Table of mean nearest-neighbour distance, band gap and density for crystals that contain magnesium

For 12 crystals that contain magnesium, the mean nearest-neighbour distance, band gap and density were calculated with rSCAN in GPAW and collected in the table below. Unlike the other columns, the mean atomic mass came directly from the formula of each crystal.

```
crystal           structure  mean atomic mass (u)  mean nearest-neighbour distance (Å)  band gap (eV)  density (g/cm³)
MgAl                  Fd-3m                 25.64                               2.9100            0.0            2.245
Mg2AgGe               F-43m                 57.28                               2.9152            0.0            4.987
MgCdNF                 P3m1                 42.43                               2.0376            0.0            4.671
Mg2AuGe               F-43m                 79.55                               2.8937            0.0            7.082
YMg3                  Fm-3m                 40.46                               3.1654            0.0            2.751
MgAg              CsCl type                 66.09                               2.8642            0.0            6.067
Mg2CuGe               F-43m                 46.20                               2.8085            0.0            4.498
MgHgS2                 P3m1                 72.25                               2.4852            1.2            4.916
MgS2                   Pa-3                 29.48                               2.2584            2.8            2.585
MgSe               wurtzite                 51.64                               2.5729            3.3            3.264
Mg4SiSnO8             F-43m                 26.57                               1.8671            4.0            4.258
KMgF3      cubic perovskite                 24.08                               2.1501            8.3            3.192
```

A larger band gap tended to go with a smaller mean nearest-neighbour distance in this table. Not every pair followed it. MgSe had a larger band gap than MgCdNF (3.3 eV against 0.0 eV), but a mean nearest-neighbour distance of 2.5729 Å, which was larger than the 2.0376 Å of MgCdNF.